Density, minimum direct gap and volume per atom of crystals that contain tantalum

The table lists the density, minimum direct gap and volume per atom of 9 crystals that contain tantalum. All values were calculated with LDA in Quantum ESPRESSO.

```
crystal,structure,density (g/cm³),minimum direct gap (eV),volume per atom (Å³)
LiTaO3,R3c,7.71,3.810,10.2
ScTaO4,P2/c,7.12,4.123,11.3
LaYTa2O8,P2,7.94,4.140,12.5
CsTaO3,cubic perovskite,8.96,1.765,13.4
Ta2O5,Cmmm,7.74,2.745,13.5
TaAgO3,Fd-3m,8.21,1.347,13.6
NaTaO3,Fd-3m,6.09,2.917,13.7
Rb3TaO8,I-42m,5.13,3.579,15.3
YTaSe4,P2/c,6.89,0.631,23.5
```

LaYTa2O8 has the largest minimum direct gap in the table, 4.140 eV. The smallest minimum direct gap belongs to YTaSe4, at 0.631 eV. Crystals with a larger minimum direct gap tend to have a smaller volume per atom. Not every crystal fits. Rb3TaO8 has the larger minimum direct gap (3.579 eV, against 1.765 eV for CsTaO3) but the larger volume per atom (15.3 Å³, against 13.4 Å³). LaYTa2O8 and LiTaO3 form a further exception. For LaYTa2O8 the minimum direct gap is 4.140 eV and for LiTaO3 it is 3.810 eV, so LaYTa2O8 has the larger minimum direct gap. Even so, the volume per atom of LaYTa2O8, 12.5 Å³, is larger than that of LiTaO3, 10.2 Å³.